**Summary of c-axis Drude plasma energy, maximum zone-centre phonon frequency without LO shift and product of resistivity and mean free path for elemental crystals**

We calculated the c-axis Drude plasma energy, maximum zone-centre phonon frequency without LO shift and product of resistivity and mean free path of 12 elemental crystals with r2SCAN, using the unnamed plane-wave code, and the results are given below.

```
crystal  structure  c-axis Drude plasma energy (eV)  max. phonon at Γ, no LO shift (cm⁻¹)  resistivity × mean free path (×10⁻¹⁶ Ω m²)
Sc             hcp                             4.91                                   237                                         9.1
Sn        I4_1/amd                             8.52                                   126                                         8.6
Os             hcp                             9.59                                   220                                         5.6
Lu             hcp                             5.18                                   127                                        10.2
Hf             hcp                             4.42                                    94                                        14.1
Ir             hcp                            10.77                                   199                                         3.9
Tc             hcp                             9.43                                   137                                         4.9
Ti             hcp                             4.03                                   170                                        12.0
Rh        P6_3/mmc                             8.42                                   245                                         4.0
Sn             hcp                            10.48                                    91                                         7.0
La             hcp                             5.51                                    59                                         9.5
In             hcp                            11.03                                   104                                         7.4
```

A higher c-axis Drude plasma energy tended to go with a smaller product of resistivity and mean free path. A counterexample was In compared with Rh. Its c-axis Drude plasma energy of 11.03 eV exceeded the 8.42 eV of Rh, but its product of resistivity and mean free path of 7.4 ×10⁻¹⁶ Ω m² was larger than the 4.0 ×10⁻¹⁶ Ω m² of Rh.

With almost equal c-axis Drude plasma energy (8.52 eV for Sn (I4_1/amd), 8.42 eV for Rh), the two differed clearly in product of resistivity and mean free path, at 8.6 ×10⁻¹⁶ Ω m² and 4.0 ×10⁻¹⁶ Ω m². The lowest c-axis Drude plasma energy in the table belonged to Ti (4.03 eV), the highest to In (11.03 eV).